Using SevenNet 0.13.0 with SevenNet-l3i5+D3(BJ), we calculated the elastic constant C13, elastic constant C11 and Poisson's ratio of 8 crystals that contain selenium. The table summarises these values. We should keep in mind that these results do not show whether each crystal can be made. Some are known only from calculations.

| crystal | C13 (GPa) | C11 (GPa) | Poisson's ratio |
|---|---|---|---|
| AlCu2BSe4 (I-4) | 61.4 | 94.21 | 0.3446 |
| CdAg2GeSe4 (I-42m) | 47.4 | 58.16 | 0.4182 |
| ZnHgTeSe (R3m) | 32.5 | 71.35 | 0.3698 |
| Bi8Se9 (R-3m) | 29.4 | 64.57 | 0.3240 |
| NaSbSe2 (R-3m) | 28.2 | 73.99 | 0.2902 |
| BiSbTe2Se (R3m) | 26.9 | 64.87 | 0.3019 |
| NaBiSe2 (R-3m) | 26.7 | 71.51 | 0.2880 |
| GaIn3Se4 (P3m1) | 11.6 | 61.82 | 0.3212 |

CdAg2GeSe4 has the highest Poisson's ratio of the table, 0.4182. At the other end is NaBiSe2, with 0.2880. Crystals with a higher elastic constant C13 mostly have a higher Poisson's ratio as well, although this is a tendency rather than a strict rule. Not every pair follows this. Although NaSbSe2 has a higher elastic constant C13 than GaIn3Se4 (28.2 GPa against 11.6 GPa), its Poisson's ratio is lower (0.2902 against 0.3212).